## Crystals that contain phosphorus: band gaps

Calculations with PBE in Elk 10.4.9 give the band gaps shown here. The set holds 9 crystals that contain phosphorus. Structure relaxation was done separately, with PBEsol. The formula fixes the mean atomic mass. It is not an output of the calculations.

```
crystal            mean atomic mass (u)  band gap (eV)
In2CuPS2 (I-4m2)                   64.7           0.00
In2PbP2 (Cmcm)                     99.8           0.00
GaAlP2 (R3m)                       39.7           1.58
Ga4AsP3 (P-4m2)                    55.8           1.43
AlInP2 (P-4m2)                     50.9           1.63
AlP (zinc blende)                  29.0           1.59
InP (rock salt)                    72.9           0.00
In4Sb3P (P-4m2)                   106.9           0.00
GaBP2 (P-4m2)                      35.6           0.35
```

As a rule, a larger band gap goes with a lower mean atomic mass. Some crystals may not follow it. Not every crystal fits. AlInP2 has a larger band gap than GaBP2 (1.63 eV against 0.35 eV), but a higher mean atomic mass (50.9 u against 35.6 u). A mean band gap of 1.60 eV holds for the 3 crystals that contain aluminium. The remaining crystals average 0.30 eV.